## Computed formation energy, density and volume per atom for crystals that contain nickel

We calculate formation energy, density and volume per atom for 7 crystals that contain nickel with PBEsol, running the unnamed code, and list the results below. Unlike the other columns, the mean atomic mass is read off the formula rather than computed.

```
crystal          structure  mean atomic mass (u)  formation energy (eV/atom)  density (g/cm³)  volume per atom (Å³)
Ni2Ir7               P-31m                   163                       0.044            20.17                13.380
Ti5Ni4Pt4Ge3            Pm                    92                      -0.632            10.88                14.042
AlIn3Co2Ni2           I4mm                    76                      -0.124             8.98                14.015
Ni5Pd3Si2Ge6            Pm                    69                      -0.437             8.27                13.861
Ni2Si         antifluorite                    48                      -0.429             6.67                12.077
BeNi             CsCl type                    34                      -0.490             6.52                 8.620
Ti4Ni3RuSi4             Pm                    48                      -0.881             6.11                13.167
```

The volume per atom spans from 8.620 Å³ for BeNi to 14.042 Å³ for Ti5Ni4Pt4Ge3. The table shows the volume per atom mostly following the mean atomic mass: higher mean atomic mass, larger volume per atom. Ni2Ir7 and AlIn3Co2Ni2 do not fit the tendency. With the higher mean atomic mass (163 u against 76 u), Ni2Ir7 still has the smaller volume per atom (13.380 Å³ against 14.015 Å³).